Below are the band gap, effective hole mass and effective electron mass of 13 crystals of three elements. None of these numbers comes from experiment. They were all calculated in VASP 6.6.1 at the LDA level. The structures used here were not relaxed with the same method. They had been relaxed with r2SCAN+D3(BJ) first.

| crystal | band gap (eV) | hole mass (mₑ) | electron mass (mₑ) |
|---|---|---|---|
| BiSCl (Pnma) | 1.69 | 0.8 | 0.71 |
| ZnSnO2 (P4mm) | 0.70 | 0.8 | 0.51 |
| In8Se5S3 (Cm) | 0.39 | 0.1 | 0.08 |
| ZrSn2S6 (C2/m) | 0.50 | 1.1 | 0.70 |
| SnPbI6 (R3) | 0.65 | 1.0 | 0.88 |
| BiSeI (Pnma) | 1.39 | 0.9 | 0.26 |
| WSeS (P-3m1) | 0.79 | 0.8 | 0.53 |
| SiSbTe3 (R-3) | 0.43 | 0.6 | 0.11 |
| Sn4TeS7 (P3m1) | 0.67 | 0.5 | 0.40 |
| ThCaBr6 (Pmma) | 2.06 | 0.9 | 3.16 |
| GaIn2Se3 (P1) | 0.34 | 0.1 | 0.07 |
| Mo2TeS3 (Cm) | 0.75 | 1.0 | 0.70 |
| Ga4TeSe3 (Cm) | 0.53 | 0.2 | 0.10 |

Now compare effective electron mass and band gap. Crystals with a larger effective electron mass mostly have a larger band gap as well. This is a tendency, not a strict rule. Not every pair follows the trend. For SnPbI6 the effective electron mass is 0.88 mₑ and the band gap is 0.65 eV. For BiSeI they are 0.26 mₑ and 1.39 eV. So SnPbI6 has the larger effective electron mass, but its band gap is smaller. In this set, ThCaBr6 has the largest band gap: 2.06 eV. GaIn2Se3 lies at the other end, with 0.34 eV. Compare BiSCl and Mo2TeS3. Their effective electron mass is nearly the same: 0.71 mₑ and 0.70 mₑ. Their band gap is clearly not: 1.69 eV and 0.75 eV.